## Formation energy and volume per atom calculated for crystals that contain iridium

We calculated the formation energy and volume per atom of 9 crystals that contain iridium with PBE, using VASP, and collect the results in the table below. The mean atomic mass is included for reference and is fixed by the formula, independent of the calculations.

```json
[
  {"crystal": "Dy2V3Ir (P6_3/mmc)", "formation energy (eV/atom)": -0.14, "volume per atom (Å³)": 18.2, "mean atomic mass (u)": 111.67},
  {"crystal": "ScCoIr (Pnma)", "formation energy (eV/atom)": -0.42, "volume per atom (Å³)": 16.0, "mean atomic mass (u)": 98.70},
  {"crystal": "Al8NiRhIr2 (C222)", "formation energy (eV/atom)": -0.60, "volume per atom (Å³)": 15.8, "mean atomic mass (u)": 63.49},
  {"crystal": "Pd5IrSi2Ge (Amm2)", "formation energy (eV/atom)": -0.56, "volume per atom (Å³)": 14.9, "mean atomic mass (u)": 94.79},
  {"crystal": "CoIr (Pm)", "formation energy (eV/atom)": 0.05, "volume per atom (Å³)": 12.9, "mean atomic mass (u)": 125.58},
  {"crystal": "Cu6PtIr (P-6m2)", "formation energy (eV/atom)": 0.02, "volume per atom (Å³)": 12.9, "mean atomic mass (u)": 96.07},
  {"crystal": "Ta3IrO8 (P2/m)", "formation energy (eV/atom)": -2.20, "volume per atom (Å³)": 11.9, "mean atomic mass (u)": 71.92},
  {"crystal": "HfIrMo2O8 (C2/m)", "formation energy (eV/atom)": -1.97, "volume per atom (Å³)": 11.7, "mean atomic mass (u)": 57.55},
  {"crystal": "CrIr3B4 (P6_3/m)", "formation energy (eV/atom)": -0.20, "volume per atom (Å³)": 10.5, "mean atomic mass (u)": 83.99}
]
```

Among the crystals considered, CoIr has the highest formation energy (0.05 eV/atom), whereas Ta3IrO8 has the lowest formation energy (−2.20 eV/atom). For the majority of entries, a crystal whose mean atomic mass is higher than that of another also has a higher formation energy. Comparing Dy2V3Ir and Cu6PtIr shows a deviation from this behaviour, since Dy2V3Ir combines a higher mean atomic mass (111.67 u against 96.07 u) with a formation energy that is lower (−0.14 eV/atom against 0.02 eV/atom). Not every crystal treated here is necessarily one that can be made, since calculations of this kind do not show this, and some exist only on paper.